**Sheets that contain molybdenum and their minimum direct gap, electron affinity and ionisation energy**

The table below lists minimum direct gap, electron affinity and ionisation energy for 9 sheets that contain molybdenum. All values are calculated, using PBE0@PBE in GPAW. Before these runs, the structures were relaxed with a different method, PBE+D3(BJ).

| crystal | form | minimum direct gap (eV) | electron affinity (eV) | ionisation energy (eV) |
|---|---|---|---|---|
| MoTeSe | 4 layers | 2.51 | 3.2 | 4.6 |
| MoSeS | 2 layers | 2.81 | 3.1 | 5.1 |
| WMoTe4 | single layer | 2.34 | 2.9 | 5.2 |
| Mo2Se3S | 2 layers | 2.57 | 3.2 | 5.4 |
| WMoSe4 | 4 layers | 2.33 | 3.4 | 5.4 |
| WMoS4 | 4 layers | 2.75 | 3.6 | 5.8 |
| MoSe2 | single layer | 2.87 | 3.0 | 5.8 |
| CdMoTeO6 | single layer | 5.59 | 3.9 | 9.3 |
| ZrMo2O8 | single layer | 5.84 | 4.6 | 10.4 |

The minimum direct gap ranges from 2.33 eV for WMoSe4 to 5.84 eV for ZrMo2O8. Crystals with a larger minimum direct gap mostly have a higher ionisation energy as well. It's a tendency, not a rule.

WMoSe4 and MoSeS are a counterexample. With 2.81 eV against 2.33 eV, MoSeS has the larger minimum direct gap. But its ionisation energy is lower: 5.1 eV, against 5.4 eV for WMoSe4. I split the table. The 5 crystals that contain selenium average 2.62 eV in minimum direct gap. The remaining ones average 4.13 eV.